Table of lattice parameter a, density and formation energy for crystals of space group I4/mmm that contain sulfur

We use VASP to calculate, with rev-vdW-DF2, the lattice parameter a, density and formation energy of 6 crystals of space group I4/mmm that contain sulfur. The table collects the results. The mean atomic mass does not come from the calculations. It follows from the formula.

```
crystal       a (Å)  mean atomic mass (u)  density (g/cm³)  formation energy (eV/atom)
Sr3Co2S5Cl2  4.2764                    51              4.0                     -1.4971
Mn2TlS2      3.6557                    76              7.1                     -0.4939
TlNi2S2      3.7686                    77              7.1                     -0.4179
TlCo2S2      3.6984                    77              7.3                     -0.4468
TlCu2S2      3.7496                    79              6.9                     -0.3461
HgS          3.9058                   116              9.1                     -0.0898
```

On the whole, the crystals with the higher formation energy also have the higher mean atomic mass. The formation energy is highest for HgS and lowest for Sr3Co2S5Cl2: -0.0898 eV/atom against -1.4971 eV/atom.